## Defect formation energy and gap between filled and empty levels of point defects in crystals that contain tungsten

For 10 point defects in crystals that contain tungsten, the defect formation energy and gap between filled and empty levels were calculated with PBEsol using VASP 6.6.1, and the results are collected in the table.

```
crystal    crystal structure                                                     defect  defect formation energy (eV)  gap between filled and empty levels (eV)
WMo2Si6                 C222  Si vacancy (next to 2 Mo, 5 Si and 3 W), cell of 35 atoms                          1.59                                      0.00
CsNbWO6                 Imma                 O vacancy (next to 2 Nb), cell of 35 atoms                          5.50                                      0.00
Ba2ZnWO6               Fm-3m                         Zn-on-W antisite, cell of 40 atoms                         10.41                                      0.00
Ba2MgWO6               Fm-3m                               Ba vacancy, cell of 29 atoms                          9.19                                      0.00
WMoO6                   P4mm                         Mo-on-W antisite, cell of 32 atoms                          0.82                                      0.07
W3TeS5                     –  W vacancy (next to 5 S and 1 Te), sheet, cell of 26 atoms                          6.01                                      0.08
WMo2S6                     –                         W vacancy, sheet, cell of 35 atoms                          7.46                                      0.13
ZnCdW2O8                  P2                           H interstitial, cell of 25 atoms                          0.83                                      0.22
W2MoSe2S4                  –           S vacancy (site 2 of 4), sheet, cell of 26 atoms                          3.10                                      1.23
SrWO4                 I4_1/a                                W vacancy, cell of 23 atoms                         17.18                                      1.74
```

Of the crystals in the table, the W vacancy in SrWO4 had the highest defect formation energy, at 17.18 eV, and the Mo-on-W antisite in WMoO6 the lowest defect formation energy, at 0.82 eV. In this table, the defect formation energy and the gap between filled and empty levels showed no clear relation. Each defect was neutral, and its energy was calculated for exchange of atoms with the pure elements.